## Computed birefringence and lattice parameter a for crystals of space group P-3m1 that contain nitrogen

For 10 crystals of space group P-3m1 that contain nitrogen, the birefringence and lattice parameter a were calculated with PBEsol using Quantum ESPRESSO. The results are tabulated below.

```json
[
  {"crystal": "Hf2CN4", "birefringence, extraordinary less ordinary index": 0.384, "a (Å)": 3.5069},
  {"crystal": "Zr2CN4", "birefringence, extraordinary less ordinary index": 0.298, "a (Å)": 3.5323},
  {"crystal": "ZnBe2N2", "birefringence, extraordinary less ordinary index": 0.245, "a (Å)": 2.9378},
  {"crystal": "CaBe2N2", "birefringence, extraordinary less ordinary index": 0.141, "a (Å)": 3.0723},
  {"crystal": "MgBe2N2", "birefringence, extraordinary less ordinary index": 0.078, "a (Å)": 2.9394},
  {"crystal": "Li6I3N", "birefringence, extraordinary less ordinary index": 0.018, "a (Å)": 3.9747},
  {"crystal": "Al2GaN3", "birefringence, extraordinary less ordinary index": 0.003, "a (Å)": 2.9049},
  {"crystal": "Li6NCl3", "birefringence, extraordinary less ordinary index": -0.024, "a (Å)": 3.6006},
  {"crystal": "Sc2InN3", "birefringence, extraordinary less ordinary index": -0.061, "a (Å)": 3.2165},
  {"crystal": "Li2SnN2", "birefringence, extraordinary less ordinary index": -0.306, "a (Å)": 3.2572}
]
```

The birefringence and the lattice parameter a showed no evident connection across these crystals.